### Crystals of space group R3 compared by effective hole mass, formation energy and volume per atom

We ran r2SCAN calculations in VASP 6.6.1 for 8 crystals of space group R3, and the table gives their effective hole mass, formation energy and volume per atom. Unlike the other columns, the mean atomic mass comes from the formula and was not calculated.

```json
[
  {"crystal": "CsCdP3O6", "mean atomic mass (u)": 39.48, "hole mass (mₑ)": 1.11, "formation energy (eV/atom)": -1.87, "volume per atom (Å³)": 17.465},
  {"crystal": "TiCd2SnO6", "mean atomic mass (u)": 48.74, "hole mass (mₑ)": 1.35, "formation energy (eV/atom)": -2.10, "volume per atom (Å³)": 12.513},
  {"crystal": "Sc2GaInS6", "mean atomic mass (u)": 46.68, "hole mass (mₑ)": 0.57, "formation energy (eV/atom)": -1.40, "volume per atom (Å³)": 20.867},
  {"crystal": "Ga2BN3", "mean atomic mass (u)": 32.05, "hole mass (mₑ)": 0.62, "formation energy (eV/atom)": -0.62, "volume per atom (Å³)": 9.416},
  {"crystal": "Cd2Ge2N3Cl3", "mean atomic mass (u)": 51.85, "hole mass (mₑ)": 0.96, "formation energy (eV/atom)": -0.31, "volume per atom (Å³)": 16.743},
  {"crystal": "RbKSn8P6O24", "mean atomic mass (u)": 41.10, "hole mass (mₑ)": 2.21, "formation energy (eV/atom)": -2.13, "volume per atom (Å³)": 17.385},
  {"crystal": "Ag6SbPSe6", "mean atomic mass (u)": 90.98, "hole mass (mₑ)": 0.57, "formation energy (eV/atom)": -0.15, "volume per atom (Å³)": 24.418},
  {"crystal": "Sc3Ga3WO12", "mean atomic mass (u)": 37.89, "hole mass (mₑ)": 2.78, "formation energy (eV/atom)": -2.81, "volume per atom (Å³)": 10.899}
]
```

Of the crystals in the table, 4 contain oxygen. Their mean effective hole mass is 1.86 mₑ, and that of the others is 0.68 mₑ. The effective hole mass and the formation energy tend to move in opposite directions: a larger effective hole mass usually comes with a lower formation energy. Compare Cd2Ge2N3Cl3 with Sc2GaInS6. With 0.96 mₑ, Cd2Ge2N3Cl3 has a larger effective hole mass than Sc2GaInS6 (0.57 mₑ), and still its formation energy of -0.31 eV/atom is higher than that of Sc2GaInS6, which is -1.40 eV/atom.